**Point defects in crystals that contain zinc: distance to the site's neighbours and change in volume per atom**

The table lists the distance to the site's neighbours and change in volume per atom of 7 point defects in crystals that contain zinc. All values were calculated with PBEsol in the unnamed code.

```
crystal,crystal structure,defect,mean distance to neighbours (Å),change in volume (%)
ZnSnP2,I-42d,25% Te,2.824,3.40
BaZnAsF,P4/nmm,25% Te,2.785,3.94
ZnGaAu,P-62m,"In-doped, cell of 27 atoms",2.784,2.45
ZnAg2SnS4,I-42m,"Br-doped, cell of 32 atoms",2.782,2.01
Zn2Cd2HgS5,R3m,"Ag-doped, cell of 40 atoms",2.491,0.47
Cu2ZnSnSe4,I-42m,25% Ge,2.465,-0.98
ZnSiN2,I-42d,"Al-doped, cell of 32 atoms",1.943,-0.07
```

No crystal in the table has a distance to the site's neighbours above that of ZnSnP2 with 25% Te, which is 2.824 Å. No crystal has one below that of Al-doped ZnSiN2, which is 1.943 Å. As a rule, a larger change in volume per atom goes with a larger distance to the site's neighbours in this table. An exception is BaZnAsF with 25% Te. Its change in volume per atom of 3.94 % is larger than the 3.40 % of ZnSnP2 with 25% Te. Its distance to the site's neighbours of 2.785 Å is smaller than the 2.824 Å of ZnSnP2 with 25% Te.